The table below lists the minimum direct gap and mean nearest-neighbour distance of 18 sheets that contain tellurium, all calculated with r2SCAN in VASP.

```
crystal       minimum direct gap (eV)  mean nearest-neighbour distance (Å)
CdSnBi4Te8                        0.5                               3.0157
Hf3Te2Se3S                        0.5                               2.6698
PtSnTe4                           0.7                               2.7450
BiAs5Te7Se2                       0.8                               2.6855
Ga3Tl3Te2Se4                      0.8                               2.5822
BiAs3Te3Se3                       0.9                               2.6799
Pt2SnTe6                          0.9                               2.7188
AlSbTeSe2                         1.0                               2.7433
WMoTe3S                           1.1                               2.5645
WMoTe3Se                          1.2                               2.6309
ScAsTeSe2                         1.4                               2.7292
Pt2SnTe3SeS2                      1.5                               2.5291
CdSnTe2                           1.5                               2.8317
BaBi2Te4                          1.6                               3.2047
W2TeS3                            1.7                               2.4582
In6Te3SeS2                        1.9                               2.6582
AlTe                              2.2                               2.6151
YTeI                              2.9                               3.0563
```

No clear tendency links the mean nearest-neighbour distances to the minimum direct gaps of these crystals. Hf3Te2Se3S and In6Te3SeS2 have almost the same mean nearest-neighbour distance, 2.6698 Å and 2.6582 Å, but clearly different minimum direct gaps: 0.5 eV and 1.9 eV.